Point defects in crystals that contain selenium, calculated change in volume per atom and distance to the site's neighbours

The table below gives the change in volume per atom and distance to the site's neighbours of 14 point defects in crystals that contain selenium, which I calculated with PBEsol in the unnamed plane-wave code.

| crystal | crystal structure | defect | change in volume (%) | mean distance to neighbours (Å) |
|---|---|---|---|---|
| ZnCu2SiSe4 | Pmn2_1 | Sb-doped, cell of 32 atoms | 2.9 | 2.65 |
| KMo3Se3 | P6_3/m | P-doped, cell of 28 atoms | −0.3 | 2.52 |
| Ti3Se4 | P6_3/m | Zr-doped, cell of 28 atoms | 1.7 | 2.65 |
| ZnCdHg4Se6 | Cm | 16.7% P | −3.0 | 2.42 |
| GaCdSbSe | R3m | S-doped, cell of 52 atoms | −0.6 | 2.53 |
| Cd6Se5S | R3 | Au-doped, cell of 24 atoms | −1.0 | 2.55 |
| Pb8Te3Se5 | P2/m | Li-doped, cell of 32 atoms | −2.3 | 2.99 |
| PbSe | rock salt | 6.25% Na | −1.3 | 3.02 |
| VGaSe4 | I-4 | 20% Cd | 0.7 | 2.63 |
| InCuSe2 | I-42d | Pb-doped, cell of 32 atoms | 4.9 | 2.89 |
| Cs2SeBr6 | Fm-3m | Sr-doped, cell of 36 atoms | −3.4 | 3.61 |
| Sn3Pb3Se5S | P3m1 | Sb-doped, cell of 48 atoms | 0.6 | 2.85 |
| SnSe | rock salt | 25% Bi | 1.4 | 2.99 |
| BeSe | zinc blende | 3.7% I | 1.1 | 2.49 |

Of all entries, Sr-doped Cs2SeBr6 shows the largest distance to the site's neighbours (3.61 Å) and ZnCdHg4Se6 with 16.7% P the smallest (2.42 Å). In this set, knowing the change in volume per atom of a crystal tells little about its distance to the site's neighbours.